The table below lists the band gap, electron affinity and ionisation energy of 10 films that contain carbon, all calculated with PBEsol in VASP 6.6.1.

\begin{tabular}{lrrrrr}
\hline
crystal & crystal structure & film & band gap (eV) & electron affinity (eV) & ionisation energy (eV) \\
\hline
CsCSN(100) & Pnma & 15.9 Å & 4.272 & 1.28 & 5.55 \\
Al4C3(11-20) & R-3m & 6.7 Å & 1.409 & 3.40 & 4.80 \\
AlInCO(11-20) & P3m1 & 6.9 Å & 0.173 & 4.76 & 4.93 \\
HfSiC2(11-20) & – & 10 Å, Hf at the surface & 0.783 & 2.99 & 3.77 \\
LaCO(010) & C2/m & 4.0 Å & 3.474 & 1.48 & 4.95 \\
BPC2(110) & P222\_1 & 8.6 Å & 0.334 & 4.74 & 5.07 \\
GeSnPbC(11-20) & P3m1 & 8.1 Å & 0.385 & 4.14 & 4.52 \\
VAlC2(11-20) & R3m & 8.1 Å & 0.643 & 3.90 & 4.55 \\
SnC(10-10) & P6\_3mc & 12.3 Å, H-capped & 1.530 & 2.91 & 4.44 \\
Si2Ge3C(11-20) & P3m1 & 3.7 Å & 0.453 & 4.39 & 4.84 \\
\hline
\end{tabular}

Crystals whose band gap is larger mostly turn out to have a smaller electron affinity. Al4C3(11-20) and HfSiC2(11-20) are a case where the tendency fails, since Al4C3(11-20) has the larger band gap (1.409 eV compared with 0.783 eV) but an electron affinity that is larger (3.40 eV compared with 2.99 eV). AlInCO(11-20) comes out with the largest electron affinity in the table, 4.76 eV, whilst CsCSN(100) has the smallest electron affinity, 1.28 eV.